## Calculated values of volume per atom and formation energy for crystals that contain strontium

Calculations with rMS-RPBEl in VASP 6.6.1 yield the volume per atom and formation energy for 8 crystals that contain strontium. These values make up the table. The column of mean atomic masses is taken from the formulas rather than computed.

| crystal | volume per atom (Å³) | mean atomic mass (u) | formation energy (eV/atom) |
|---|---|---|---|
| SrTaO3 (cubic perovskite) | 13.417 | 63.31 | -2.67 |
| Sr2SiO4 (I4/mmm) | 12.478 | 38.19 | -2.65 |
| SrVO3 (cubic perovskite) | 11.719 | 37.31 | -2.59 |
| Sr2ScRuO6 (Fm-3m) | 13.216 | 41.73 | -2.34 |
| SrPbO3 (cubic perovskite) | 15.895 | 68.56 | -1.44 |
| Sr3ZnO (Pm-3m) | 28.889 | 68.85 | -0.98 |
| SrCuAuGe2 (I-4m2) | 20.163 | 98.68 | -0.46 |
| SrCuAgGe2 (I-4m2) | 20.271 | 80.86 | -0.35 |

Among these crystals, Sr3ZnO reaches the largest volume per atom. The crystal with the smallest volume per atom is SrVO3. Crystals with a higher mean atomic mass tend to have a larger volume per atom as well. SrCuAuGe2 and Sr3ZnO form an exception. The mean atomic mass of SrCuAuGe2 (98.68 u) is higher than that of Sr3ZnO (68.85 u). Even so, the volume per atom of SrCuAuGe2 (20.163 Å³) is smaller than that of Sr3ZnO (28.889 Å³). With a mean atomic mass of 68.56 u, SrPbO3 is close to Sr3ZnO at 68.85 u. Its volume per atom of 15.895 Å³, however, lies well apart from the 28.889 Å³ of Sr3ZnO.